**Crystals of space group P6_3/mmc: formation energy and mean nearest-neighbour distance**

The table below lists formation energy and mean nearest-neighbour distance for 9 crystals of space group P6_3/mmc, all calculated at the MACE-MPA-0 level with MACE.

| crystal | formation energy (eV/atom) | mean nearest-neighbour distance (Å) |
|---|---|---|
| AuSn | -0.07 | 2.78 |
| MgReN2 | -0.36 | 2.14 |
| ScAuO2 | -2.32 | 2.08 |
| Sr3BAsO3 | -2.47 | 2.06 |
| NbCo2 | -0.16 | 2.51 |
| V3AlC2 | -0.56 | 2.13 |
| Pd2Ge | -0.42 | 2.61 |
| Os3Ge | 0.38 | 2.68 |
| TlCuO2 | -0.72 | 1.96 |

At 0.38 eV/atom, the formation energy of Os3Ge is the highest in the set, while Sr3BAsO3 comes lowest with -2.47 eV/atom. With some exceptions, the crystals whose formation energy is higher also show a larger mean nearest-neighbour distance. Against this trend, MgReN2 has a higher formation energy than Pd2Ge (-0.36 eV/atom and -0.42 eV/atom), but its mean nearest-neighbour distance of 2.14 Å is smaller than the 2.61 Å of Pd2Ge. For the rest of the table the mean formation energy is -0.20 eV/atom, whereas the 3 crystals that contain oxygen average -1.84 eV/atom.